Below are the mean nearest-neighbour distance, surface energy and density of states near the Fermi level of 8 films with (001) faces. All values come from r2SCAN calculations run in VASP.

```
crystal      crystal structure    film  mean nearest-neighbour distance (Å)  surface energy (J/m²)  DOS within 0.2 eV of the Fermi level (states/eV per atom)
La(001)                    fcc   5.1 Å                               3.6297                  0.738                                                      2.380
In(001)                 I4/mmm  15.7 Å                               3.2824                  0.415                                                      0.451
ThSb(001)            rock salt  12.6 Å                               3.1569                  0.656                                                      0.745
ReW2(001)                 Fmmm   6.6 Å                               2.6517                  3.550                                                      0.908
HfGe2(001)                Cmcm   3.8 Å                               2.5952                  1.277                                                      0.596
AlAs(001)            rock salt  10.5 Å                               2.5487                  0.429                                                      0.360
Nb3CN2(001)               Immm   4.7 Å                               2.1444                  2.100                                                      0.474
LiTiO2(001)           I4_1/amd   6.3 Å                               2.0045                  0.992                                                      0.248
```

Across the table, La(001) is at the top end of the density of states near the Fermi level range with 2.380 states/eV per atom, and LiTiO2(001) is at the bottom end with 0.248 states/eV per atom. Crystals with a larger mean nearest-neighbour distance tend to have a higher density of states near the Fermi level as well, though not without exception. Compare In(001) and ReW2(001): the mean nearest-neighbour distance is 3.2824 Å for In(001) and 2.6517 Å for ReW2(001), so In(001) has the larger mean nearest-neighbour distance. Its density of states near the Fermi level is nevertheless lower, at 0.451 states/eV per atom against 0.908 states/eV per atom.